# Comparing minimum direct gaps among crystals that contain selenium

Here we look at 13 crystals that contain selenium. Their minimum direct gaps, as listed below, are results of calculations with LDA, performed in GPAW. The crystal structures used here had previously been relaxed with PBE. The mean atomic mass given in the table is not a result of the calculations. It follows directly from the chemical formula.

| crystal | structure | mean atomic mass (u) | minimum direct gap (eV) |
|---|---|---|---|
| SnSe2 | I-42d | 92.2 | 1.10 |
| SnPbTeSe | R3m | 133.1 | 0.15 |
| ZrHfSe4 | Pc | 97.6 | 0.86 |
| ZnSnTeSe | R3m | 97.7 | 0.35 |
| Mg3Se2S | P-6m2 | 43.8 | 1.65 |
| Zn3Se2S | P3m1 | 64.4 | 1.05 |
| Rb5AgSe3 | P-62m | 85.8 | 0.76 |
| CaHgSnSe3 | P-6 | 99.4 | 1.00 |
| Zn3SeS2 | P3m1 | 56.5 | 1.18 |
| CdSe | wurtzite | 95.7 | 0.29 |
| NaLi2TiCuSe4 | P-42m | 51.6 | 1.79 |
| Na3YZnSe4 | P-43m | 59.9 | 1.43 |
| Mg2SeS | R3m | 39.9 | 2.39 |

- Of the crystals in the table, Mg2SeS has the largest minimum direct gap, 2.39 eV, and SnPbTeSe has the smallest, 0.15 eV.
- When we compare minimum direct gap and mean atomic mass, we find that they tend to move in opposite directions: a larger minimum direct gap mostly goes with a lower mean atomic mass.
- The tendency does not hold for every pair. Compare CaHgSnSe3 and CdSe: CaHgSnSe3 has the larger minimum direct gap (1.00 eV against 0.29 eV), while its mean atomic mass is higher (99.4 u against 95.7 u).
- It is useful to divide the table into two groups. For the 4 crystals that contain sulfur, the mean minimum direct gap is 1.57 eV. For the other crystals it is 0.86 eV.